We calculated the density of states near the Fermi level and Fermi velocity of 15 crystals that contain nickel with PBEsol, using GPAW, and collected the results in this table. The crystal structures were relaxed with PBE before these calculations. The mean atomic mass is taken from the formula rather than from the calculations.

```
crystal    structure  mean atomic mass (u)  DOS within 0.2 eV of the Fermi level (states/eV per atom)  mean Fermi velocity (×10⁵ m/s)
MnCoNiPt        P4mm                 91.91                                                       1.46                            1.94
NiPd       NiAs type                 82.56                                                       1.83                            2.19
NiPd            C2/m                 82.56                                                       1.59                            2.28
MnCoNi2         Pmmm                 57.81                                                       1.06                            2.43
Ni3Pt     Cu3Au type                 92.79                                                       1.65                            2.53
CrFeNiPt        P4mm                 90.40                                                       0.99                            2.68
CoNiCu          P3m1                 60.39                                                       1.11                            2.93
CoNi2Pd       P4/mmm                 70.68                                                       1.13                            3.04
NiCuMo          P3m1                 72.73                                                       1.14                            3.70
MnTlNi2      Heusler                 94.18                                                       0.71                            4.53
InNi2Bi         Immm                110.30                                                       0.65                            5.23
NiSi            Pmmn                 43.39                                                       0.29                            5.76
AlNiCu          Imm2                 49.74                                                       0.48                            6.13
NiSi       NiAs type                 43.39                                                       0.44                            7.18
InNi2Sn      Heusler                 87.73                                                       0.34                            7.70
```

There is a general tendency here: the density of states near the Fermi level is mostly lower where the Fermi velocity is higher. NiCuMo and MnCoNi2 go against the trend. With 3.70 ×10⁵ m/s against 2.43 ×10⁵ m/s, NiCuMo has the higher Fermi velocity, yet its density of states near the Fermi level of 1.14 states/eV per atom is higher than the 1.06 states/eV per atom of MnCoNi2. A further case is Ni3Pt compared with MnCoNiPt. With 2.53 ×10⁵ m/s against 1.94 ×10⁵ m/s, the Fermi velocity of Ni3Pt is higher, yet its density of states near the Fermi level is higher: 1.65 states/eV per atom for Ni3Pt and 1.46 states/eV per atom for MnCoNiPt. InNi2Sn comes out on top for Fermi velocity with 7.70 ×10⁵ m/s, while MnCoNiPt sits at the bottom with 1.94 ×10⁵ m/s. For the 3 crystals that contain platinum, the mean Fermi velocity comes to 2.38 ×10⁵ m/s. The remaining crystals average 4.42 ×10⁵ m/s.